Below are maximum zone-centre phonon frequency without LO shift and volume per atom for 6 crystals of four elements. The values were computed with PET-OMat-S+D3(BJ), using UPET.

| crystal | structure | max. phonon at Γ, no LO shift (cm⁻¹) | volume per atom (Å³) |
|---|---|---|---|
| HfSnSe2S2 | P2/m | 307.23 | 23.74 |
| Al8Te2Se3S3 | P3m1 | 457.92 | 24.59 |
| Ga3In3Te4Se2 | Cm | 267.16 | 31.15 |
| Sc5GaInN7 | Cm | 644.28 | 11.22 |
| Hg5TeSeS3 | Imm2 | 247.23 | 28.37 |
| MnBiSbTe4 | R3m | 165.93 | 29.98 |

Maximum zone-centre phonon frequency without LO shift ranges from 165.93 cm⁻¹ for MnBiSbTe4 to 644.28 cm⁻¹ for Sc5GaInN7. As a tendency, maximum zone-centre phonon frequency without LO shift is lower in crystals whose volume per atom is larger. The tendency does not hold for Al8Te2Se3S3 and HfSnSe2S2. Although the volume per atom of Al8Te2Se3S3 (24.59 Å³) is larger than that of HfSnSe2S2 (23.74 Å³), its maximum zone-centre phonon frequency without LO shift (457.92 cm⁻¹) is higher than that of HfSnSe2S2 (307.23 cm⁻¹).